The Fermi velocity and density of states near the Fermi level shown here for 9 crystals of space group P4/mmm were obtained by calculation, with PBE as the method and Elk as the program. The crystal structures were relaxed beforehand with PBEsol. The mean atomic mass comes straight from the formula and is not an outcome of the calculations.

<table>
<tr><th>crystal</th><th>mean atomic mass (u)</th><th>mean Fermi velocity (×10⁵ m/s)</th><th>DOS within 0.2 eV of the Fermi level (states/eV per atom)</th></tr>
<tr><td>PdPt</td><td>150.75</td><td>3.3</td><td>1.778</td></tr>
<tr><td>ZnHgS2</td><td>82.52</td><td>6.6</td><td>0.268</td></tr>
<tr><td>ZrHfB2</td><td>72.83</td><td>6.6</td><td>0.553</td></tr>
<tr><td>Zn2SeS</td><td>60.45</td><td>4.0</td><td>0.204</td></tr>
<tr><td>TaAlIr2</td><td>148.09</td><td>7.1</td><td>0.416</td></tr>
<tr><td>NaPbO2</td><td>65.55</td><td>7.7</td><td>0.178</td></tr>
<tr><td>Be2PtRu</td><td>78.54</td><td>4.9</td><td>0.595</td></tr>
<tr><td>TaCo2Ir</td><td>122.76</td><td>3.2</td><td>0.769</td></tr>
<tr><td>HfTaC2</td><td>95.87</td><td>8.1</td><td>0.266</td></tr>
</table>

The density of states near the Fermi level and the Fermi velocity tend to run against each other. Where the density of states near the Fermi level is higher, the Fermi velocity is mostly lower. One exception is TaAlIr2 compared with Zn2SeS. Although the density of states near the Fermi level of TaAlIr2 is higher, at 0.416 states/eV per atom against 0.204 states/eV per atom, its Fermi velocity of 7.1 ×10⁵ m/s is higher than the 4.0 ×10⁵ m/s of Zn2SeS.